Each row of the table is one of 10 point defects in crystals that contain germanium, and the columns give the change in volume per atom and distance to the site's neighbours. All values come from calculations with PBEsol, run in GPAW.

\begin{tabular}{lrrrr}
\hline
crystal & crystal structure & defect & change in volume (\%) & mean distance to neighbours (Å) \\
\hline
Ge2PbC3 & P3m1 & P-doped, cell of 24 atoms & -4.01 & 1.87 \\
Si2Ge3Sn & C222 & B-doped, cell of 24 atoms & -3.53 & 2.14 \\
Si5Ge3 & R3m & B-doped, cell of 32 atoms & -2.86 & 2.10 \\
Si2Ge & P3m1 & 12.5\% P & -1.36 & 2.31 \\
Si11Ge5 & Pm & Ga-doped, cell of 32 atoms & 0.10 & 2.41 \\
CeNi2Ge2 & I4/mmm & 10\% Ga & 0.27 & 2.41 \\
Si3Ge5Sn2 & Cm & Ga-doped, cell of 30 atoms & 0.47 & 2.45 \\
Si3Ge3Sn2 & P3m1 & 8.33\% Al, −1.5\% biaxial strain in the (0001) plane & 0.47 & 2.49 \\
Si2GeSn & P-4m2 & 25\% Mg, +2\% biaxial strain in the (001) plane & 0.81 & 2.59 \\
Ti2Si3Ge & C222 & 16.7\% Ga & 2.01 & 2.70 \\
\hline
\end{tabular}

As a general tendency, the distance to the site's neighbours is larger where the change in volume per atom is larger. B-doped Si5Ge3 and B-doped Si2Ge3Sn go against this tendency. The change in volume per atom of B-doped Si5Ge3 (-2.86 %) is larger than that of B-doped Si2Ge3Sn (-3.53 %), yet its distance to the site's neighbours (2.10 Å) is smaller than the distance to the site's neighbours of B-doped Si2Ge3Sn (2.14 Å). The largest distance to the site's neighbours in the table belongs to Ti2Si3Ge with 16.7% Ga, at 2.70 Å. The smallest belongs to P-doped Ge2PbC3, at 1.87 Å.